**Calculated values of band gap, maximum instantaneous d-shell moment and maximum lasting d-shell moment for crystals that contain antimony**

We calculated the band gap, maximum instantaneous d-shell moment and maximum lasting d-shell moment of 6 crystals that contain antimony with PBEsol+DMFT in w2dynamics 1.1.5 on the bands of Quantum ESPRESSO 7.5. The table reports the results. A separate relaxation with r2SCAN supplied the crystal structures. DMFT describes the paramagnet at 600 K.

```
crystal                band gap (eV)  max. instantaneous moment of a d shell (μB)  max. lasting moment of a d shell (μB)
Ti3SbO2 (P-3m1)                  0.0                                        1.621                                  0.309
TaRuSb (half-Heusler)            0.7                                        1.439                                  0.000
LiScRhSb (F-43m)                 0.8                                        1.125                                  0.025
Ni4AgSn2Sb (I4/mmm)              0.0                                        0.942                                  0.063
Sr2NiCuSb2 (P-6m2)               0.0                                        0.937                                  0.304
ScPdSb (half-Heusler)            0.2                                        0.735                                  0.015
```

Where the maximum lasting d-shell moment is larger, the band gap is usually smaller. One exception is LiScRhSb. Its maximum lasting d-shell moment of 0.025 μB exceeds the 0.000 μB of TaRuSb, but its band gap (0.8 eV) is larger than that of TaRuSb (0.7 eV).